**Fermi velocities computed for crystals of space group Imm2**

For 12 crystals of space group Imm2 I have put together the Fermi velocities below. None of these numbers are measured. They come from PBE calculations run in CP2K. The structures were not relaxed with the same method. That step had been done with PBEsol beforehand. Only the mean atomic mass is not a calculated value here. It is taken from the formula of each crystal.

| crystal | mean Fermi velocity (×10⁵ m/s) | mean atomic mass (u) |
|---|---|---|
| Al2NiCu | 6.628 | 44 |
| IrRu3 | 6.128 | 124 |
| WMoC2 | 5.451 | 76 |
| TaMoN2 | 5.032 | 76 |
| VNiCu | 3.599 | 58 |
| TaNbAsP | 3.508 | 95 |
| TiCrSi2 | 3.321 | 39 |
| PtRh3 | 3.159 | 126 |
| VNiAg | 3.099 | 73 |
| TaAg2W | 2.727 | 145 |
| VZnNi | 2.296 | 58 |
| Cs2NF | 1.791 | 75 |

In this table the Fermi velocity and the mean atomic mass show no clear relation to each other. PtRh3 and VNiAg have nearly the same Fermi velocity (3.159 ×10⁵ m/s and 3.099 ×10⁵ m/s), but their mean atomic mass differs clearly: 126 u against 73 u.